Crystals of space group I-4 and their density, band gap and effective hole mass

Calculations with HSE06 in VASP 6.6.1 provide the density, band gap and effective hole mass of 9 crystals of space group I-4, which are given in the table below.

```
crystal      density (g/cm³)  band gap (eV)  hole mass (mₑ)
Cu2HgSnSe4               6.3            0.4             0.1
Be2SiSnAs4               4.7            1.3             0.2
ZnBeGeSnP4               4.1            1.7             0.2
Ga4Ge2SeS                4.8            1.3             0.3
AlGaCu2Te4               5.5            1.6             0.3
AlCdCuHgSe4              5.9            1.2             0.3
Na2AlBSe4                3.6            3.7             0.5
ZnInCdCuS4               4.6            1.8             0.6
CdCuAgI4                 5.1            2.7             0.6
```

The highest density is found for Cu2HgSnSe4 and the lowest for Na2AlBSe4. As the band gap increases, the density mostly decreases. Not every pair follows this pattern. For CdCuAgI4 the band gap is 2.7 eV and for Be2SiSnAs4 it is 1.3 eV, so CdCuAgI4 has the larger band gap, yet the density of CdCuAgI4, 5.1 g/cm³, is higher than the 4.7 g/cm³ of Be2SiSnAs4. For the 5 crystals that contain copper, the density averages 5.5 g/cm³, against 4.3 g/cm³ for the other crystals.